For 14 sheets that contain tungsten, we calculated the energy above the bulk, layer spacing and mean nearest-neighbour distance with MACE-MPA-0+D3(BJ) in MACE, and the results are collected in the table below.

| crystal | form | energy above the bulk (J/m²) | layer spacing (Å) | mean nearest-neighbour distance (Å) |
|---|---|---|---|---|
| WMoTe4 | 3 layers | 0.6 | 7.02 | 2.711 |
| WSe2 | 4 layers | 0.5 | 6.60 | 2.540 |
| WTeS | 4 layers | 0.7 | 6.65 | 2.528 |
| W2Se3S | 2 layers | 0.5 | 6.48 | 2.481 |
| WMoSe3S | 2 layers | 0.5 | 6.46 | 2.475 |
| WMoTeS3 | 2 layers | 0.5 | 6.56 | 2.455 |
| W2MoSe3S3 | 2 layers | 0.5 | 6.38 | 2.449 |
| WMo2Se3S3 | 2 layers | 0.5 | 6.34 | 2.447 |
| W3Se2S4 | 2 layers | 0.5 | 6.36 | 2.434 |
| WMoSeS3 | 2 layers | 0.5 | 6.26 | 2.424 |
| NbReWS6 | 2 layers | 0.6 | 6.05 | 2.411 |
| WS2 | 5 layers | 0.5 | 6.24 | 2.408 |
| W2MoS6 | 2 layers | 0.5 | 6.06 | 2.403 |
| Cu2WSe2S2 | 2 layers | 0.5 | 5.29 | 2.303 |

Of all entries, WMoTe4 has the largest layer spacing (7.02 Å) and Cu2WSe2S2 the smallest (5.29 Å). With few exceptions, the layer spacing is larger where the mean nearest-neighbour distance is larger. One departure from this trend involves WSe2 and WTeS: although the mean nearest-neighbour distance of WSe2 is larger (2.540 Å versus 2.528 Å), its layer spacing, 6.60 Å, is smaller than that of WTeS, 6.65 Å. Averaged over the 3 crystals that contain tellurium, the layer spacing is 6.74 Å. The remaining ones average 6.23 Å.